### Point defects in crystals that contain rubidium: computed maximum atomic spin moment, defect formation energy, maximum gap near the Fermi level and maximum shift of a host atom

This table holds 12 point defects in crystals that contain rubidium. Its columns give the maximum atomic spin moment, defect formation energy, maximum gap near the Fermi level and maximum shift of a host atom. All values came from PBEsol calculations in the unnamed plane-wave code.

\begin{tabular}{lrrrrrr}
\hline
crystal & crystal structure & defect & max. spin moment of an atom (μB) & defect formation energy (eV) & max. gap near the Fermi level (eV) & max. shift of a host atom (Å) \\
\hline
ThRbCuS3 & Cmcm & H interstitial, cell of 37 atoms & 0.33 & 1.705 & 1.12 & 0.1 \\
Rb4VGaF12 & P-3m1 & V interstitial, cell of 37 atoms & 1.92 & -2.132 & 1.50 & 3.0 \\
RbKAlAgF6 & F-43m & F vacancy, cell of 39 atoms & 0.16 & 5.124 & 1.73 & 1.0 \\
Rb3KH2F2 & I4/mmm & F vacancy, cell of 31 atoms & 0.02 & 6.004 & 2.08 & 0.2 \\
RbAsF6 & R-3 & F vacancy, cell of 23 atoms & 0.12 & 3.929 & 2.58 & 0.2 \\
RbLaS2 & R-3m & La vacancy, cell of 27 atoms & 0.30 & 10.247 & 2.63 & 0.3 \\
Cs3RbI2Br2 & R-3m & I vacancy, cell of 31 atoms & 0.02 & 3.659 & 3.28 & 0.0 \\
RbKAl2F8 & Cmmm & F vacancy (site 3 of 3), cell of 23 atoms & 0.03 & 6.718 & 4.69 & 0.1 \\
Cs5RbCl6 & P-3m1 & Cs vacancy (site 1 of 3), cell of 35 atoms & 0.12 & 5.299 & 4.94 & 0.2 \\
RbCaF3 & cubic perovskite & F vacancy, cell of 39 atoms & 0.03 & 6.381 & 5.14 & 0.1 \\
RbBF4 & Cmcm & F vacancy (site 2 of 2), cell of 35 atoms & 0.13 & 6.511 & 5.15 & 0.2 \\
RbMgF3 & cubic perovskite & Mg vacancy, cell of 39 atoms & 0.19 & 12.609 & 7.30 & 0.1 \\
\hline
\end{tabular}

The defect formation energy ranged from -2.132 eV for the V interstitial in Rb4VGaF12 to 12.609 eV for the Mg vacancy in RbMgF3. We saw a tendency in the table. Where the defect formation energy was higher, the maximum gap near the Fermi level was mostly larger too. Compare the F vacancy in Rb3KH2F2 with the I vacancy in Cs3RbI2Br2. The defect formation energy of the F vacancy in Rb3KH2F2 was 6.004 eV, that of the I vacancy in Cs3RbI2Br2 was 3.659 eV. The maximum gap near the Fermi level came to 2.08 eV and 3.28 eV. So the maximum gap near the Fermi level of the F vacancy in Rb3KH2F2 was smaller, against the tendency. Neutral defects were used. Each energy counted atoms as exchanged with the pure elements.